### Computed minimum direct gaps of crystals of four elements

This table holds minimum direct gaps of 14 crystals of four elements. None of it is measured. I calculated everything with AM05 in ABINIT 10.8.3. Before computing the values, I relaxed the structures with PBE. The mean atomic mass is not a calculated result. It follows from the formula.

```
crystal,structure,minimum direct gap (eV),mean atomic mass (u)
AlIn3As3P,Pm,0.17,78.40
Zr2HfSi3C6,P31m,0.91,43.10
ZnPb2Te2S,P3m1,0.95,127.84
AlGa3As2P2,Cm,1.02,55.99
HfTi2Si3C6,P31m,1.12,35.88
HfTiPb2O6,P4/mmm,1.70,73.68
Ca2ZrTiO6,P4/mmm,1.96,31.52
Sr2HfTiO6,P4/mmm,2.08,49.76
Li5CuSO2,P4/mmm,2.35,18.03
Li6MoSiO8,Pm,2.69,18.35
Ba2SrTi3O9,Pm,2.78,43.32
Li2TaNbO6,R-3,2.90,38.37
Li6WSiO8,Pm,3.33,23.85
Sr2SiCO6,R32,3.46,31.13
```

A higher mean atomic mass tends to go with a smaller minimum direct gap, though not in every case. HfTiPb2O6 and Zr2HfSi3C6 go against this. HfTiPb2O6 has the higher mean atomic mass (73.68 u against 43.10 u), yet its minimum direct gap is larger: 1.70 eV against 0.91 eV.

I also find Ba2SrTi3O9 and Ca2ZrTiO6 out of line. With 43.32 u for Ba2SrTi3O9 and 31.52 u for Ca2ZrTiO6, Ba2SrTi3O9 has the higher mean atomic mass. Its minimum direct gap, 2.78 eV, is still larger than that of Ca2ZrTiO6, 1.96 eV. Of all entries, Sr2SiCO6 has the largest minimum direct gap (3.46 eV) and AlIn3As3P the smallest (0.17 eV).